## Survey of volume per atom, formation energy and density in crystals that contain arsenic

Using SevenNet 0.13.0 with SevenNet-0, we computed the volume per atom, formation energy and density for a set of 9 crystals that contain arsenic, listed in the table that follows. The mean atomic mass in the table is not a calculated result but follows directly from each formula.

```
crystal      structure  volume per atom (Å³)  mean atomic mass (u)  formation energy (eV/atom)  density (g/cm³)
Sr3SbAs          Pm-3m                  40.2                  91.9                       -0.88             3.80
Ga2In2SbAs3         Pm                  28.1                  89.5                       -0.23             5.29
AlBiAsP           P3m1                  27.7                  85.5                       -0.18             5.12
GaIn2As3            Cc                  27.6                  87.4                       -0.26             5.26
Mg2Ge2As3P          C2                  24.7                  56.2                       -0.30             3.77
Ga3SbAsP            Cm                  24.3                  72.8                       -0.28             4.97
Al4SbAs2P           Cm                  24.1                  51.3                       -0.43             3.54
AlGa2As3          Imm2                  23.7                  65.2                       -0.40             4.57
GaInAs2         P4/mmm                  22.9                  83.6                        0.10             6.05
```

Among these crystals, Sr3SbAs has the largest volume per atom, at 40.2 Å³, while GaInAs2 has the smallest volume per atom, at 22.9 Å³. The volume per atom and the mean atomic mass follow each other fairly well. A larger volume per atom usually means a higher mean atomic mass. Not every crystal fits, though. Mg2Ge2As3P has a volume per atom of 24.7 Å³ against 22.9 Å³ for GaInAs2, but its mean atomic mass, at 56.2 u, is lower than the 83.6 u of GaInAs2.